### Table of volume per atom and maximum zone-centre phonon frequency without LO shift for crystals that contain selenium

This table holds the volume per atom and maximum zone-centre phonon frequency without LO shift of 8 crystals that contain selenium. The numbers come from Stillinger-Weber calculations run in LAMMPS. Note the difference: the mean atomic mass is not computed. It is fixed by the formula.

| crystal | volume per atom (Å³) | max. phonon at Γ, no LO shift (cm⁻¹) | mean atomic mass (u) |
|---|---|---|---|
| ZnHg2Te2Se (Imm2) | 29.8 | 292.5 | 133.46 |
| CdHg3Se4 (P-43m) | 28.0 | 232.6 | 128.76 |
| ZnCd2Te2Se (I-4m2) | 29.9 | 265.5 | 104.06 |
| Zn2HgSe3 (I2_12_12_1) | 23.1 | 298.6 | 94.71 |
| Cd3Hg2SeS4 (I-4m2) | 25.5 | 378.2 | 94.56 |
| Zn3TeSe2 (I-4m2) | 24.7 | 323.6 | 80.28 |
| Zn4TeSe3 (R3m) | 24.3 | 327.1 | 78.25 |
| Zn3CdSeS3 (Pm) | 21.9 | 452.4 | 60.46 |

Crystals with a higher mean atomic mass tend to have a lower maximum zone-centre phonon frequency without LO shift. The trend is not strict. For ZnHg2Te2Se the mean atomic mass is 133.46 u, for CdHg3Se4 it is 128.76 u. So ZnHg2Te2Se has the higher mean atomic mass. But the maximum zone-centre phonon frequency without LO shift of ZnHg2Te2Se (292.5 cm⁻¹) is higher than that of CdHg3Se4 (232.6 cm⁻¹). CdHg3Se4 has the lowest maximum zone-centre phonon frequency without LO shift of all entries. Zn3CdSeS3 has the highest maximum zone-centre phonon frequency without LO shift. Whether all of these crystals can be made is not clear from these calculations. Some of them exist only on paper.